Volume per atom and density of crystals of space group P-6m2 that contain arsenic

This file holds volume per atom and density for 11 crystals of space group P-6m2 that contain arsenic. The values come from SevenNet-0 calculations run in SevenNet. The mean atomic mass is not a calculated result. It follows from the formula.

| crystal | volume per atom (Å³) | mean atomic mass (u) | density (g/cm³) |
|---|---|---|---|
| Fe4AsC2Cl | 11.63 | 44.72 | 6.383 |
| Co4GeAs | 11.66 | 63.88 | 9.097 |
| AlNi4As3 | 14.31 | 60.81 | 7.056 |
| Ta2AsP | 16.73 | 116.95 | 11.607 |
| KZn4AsO3 | 17.57 | 47.06 | 4.447 |
| KMg4AsO3 | 19.29 | 28.80 | 2.480 |
| Pt2SbAs | 19.89 | 146.71 | 12.250 |
| Mg4CuAs3 | 21.16 | 48.19 | 3.781 |
| La4As2O3 | 22.82 | 83.72 | 6.092 |
| Cd2AsF | 24.00 | 79.69 | 5.513 |
| Ba2AuPtAs2 | 27.45 | 136.09 | 8.234 |

The table shows a trend. Where the density is higher, the mean atomic mass is mostly higher. One exception is Fe4AsC2Cl. It has a higher density than Mg4CuAs3 (6.383 g/cm³ against 3.781 g/cm³), but its mean atomic mass is lower (44.72 u against 48.19 u).

The atoms of Mg4CuAs3 are heavier than those of Fe4AsC2Cl. Yet Mg4CuAs3 is the less dense one. The reason is volume. Each atom in Mg4CuAs3 takes up 21.16 Å³, against 11.63 Å³ in Fe4AsC2Cl. 3 crystals in the table contain oxygen. Their mean density is 4.340 g/cm³, against 7.990 g/cm³ for the rest.